We calculated the maximum zone-centre phonon frequency without LO shift and effective electron mass of 10 crystals that contain germanium. The method was LDA, and the program was VASP 6.6.1. The results are in the table. The mean atomic mass was not a result of the calculations. It followed from the formula.

| crystal | structure | max. phonon at Γ, no LO shift (cm⁻¹) | mean atomic mass (u) | electron mass (mₑ) |
|---|---|---|---|---|
| ZrPtGe | half-Heusler | 218 | 120 | 1.1 |
| AlGeTe3 | P-31m | 291 | 96 | 0.4 |
| SiGe | zinc blende | 411 | 50 | 0.3 |
| SiGe | R-3m | 471 | 50 | 0.2 |
| CdGeN2 | R-3m | 611 | 53 | 0.1 |
| Zr2GeO6 | Immm | 671 | 39 | 0.5 |
| ZrGeO4 | P-4m2 | 723 | 38 | 0.3 |
| Ge3N4 | P6_3/m | 909 | 39 | 0.3 |
| GeO2 | P3_221 | 914 | 35 | 0.4 |
| Si7GeC8 | P3m1 | 941 | 23 | 0.4 |

In these crystals, the maximum zone-centre phonon frequency without LO shift did not follow the effective electron mass in any clear way. Among the crystals that contain zirconium, 3 in all, the effective electron mass averaged 0.6 mₑ. The remaining crystals averaged 0.3 mₑ. The effective electron mass was largest for ZrPtGe (1.1 mₑ) and smallest for CdGeN2 (0.1 mₑ).